## Calculated band gap and net spin moment per atom, crystals of four elements

Calculations with MS2 in GPAW gave the band gap and net spin moment per atom of 9 crystals of four elements, which are listed in the table. Before these calculations, all structures were relaxed with PBEsol. These calculations did not show whether all of these crystals can be made, and some of them exist only on paper.

| crystal | band gap (eV) | net moment per atom (μB) |
|---|---|---|
| TiCo6SiGe5 (P6mm) | 0.0 | 0.1 |
| Hf3Fe3GePb2 (P-6) | 0.0 | 0.5 |
| MnCrN2F2 (Cmmm) | 0.0 | 0.8 |
| Sr2NiTeO6 (I4/m) | 1.4 | 0.2 |
| Li2NiSiO4 (Fmm2) | 1.9 | 0.0 |
| Li2MnSiO4 (I-42m) | 2.2 | 0.0 |
| Rb2KFeF6 (Fm-3m) | 2.5 | 0.5 |
| KNa2CrF6 (Fm-3m) | 2.6 | 0.3 |
| Rb2KCrF6 (Fm-3m) | 3.8 | 0.3 |

In this set, the band gap did not follow the net spin moment per atom in any clear way. Of the crystals in the table, 3 contain silicon. Their mean net spin moment per atom was 0.0 μB, against 0.4 μB for the others.